## Crystals that contain boron: minimum direct gaps

Calculated values of minimum direct gaps are given for 11 crystals that contain boron. The calculations used rSCAN in Quantum ESPRESSO. The crystal structures had been relaxed beforehand with r2SCAN. Mean atomic masses are taken from the formulae, not from the calculations.

| crystal | structure | minimum direct gap (eV) | mean atomic mass (u) |
|---|---|---|---|
| AlBN2 | P3m1 | 4.84 | 16 |
| BP | wurtzite | 2.91 | 21 |
| K3Ta2NbB2O12 | Amm2 | 2.79 | 39 |
| Na3Ta2NbB2O12 | Amm2 | 2.67 | 37 |
| ScBN2 | P3m1 | 2.32 | 21 |
| MgB2C2 | Pnnm | 2.08 | 14 |
| Sc5BN6 | P3m1 | 2.04 | 27 |
| B2PN | P3m1 | 1.04 | 17 |
| YScB2N4 | Cm | 0.98 | 26 |
| Mg3BN3 | P4/mmm | 0.94 | 18 |
| B2PN | P-4m2 | 0.70 | 17 |

The minimum direct gap of AlBN2 is the largest in the table, at 4.84 eV, and that of B2PN (P-4m2) the smallest, at 0.70 eV. No clear link between the minimum direct gap and the mean atomic mass appears in these data. Compare MgB2C2 and Sc5BN6: close in minimum direct gap (2.08 eV, 2.04 eV), they are well apart in mean atomic mass (14 u, 27 u).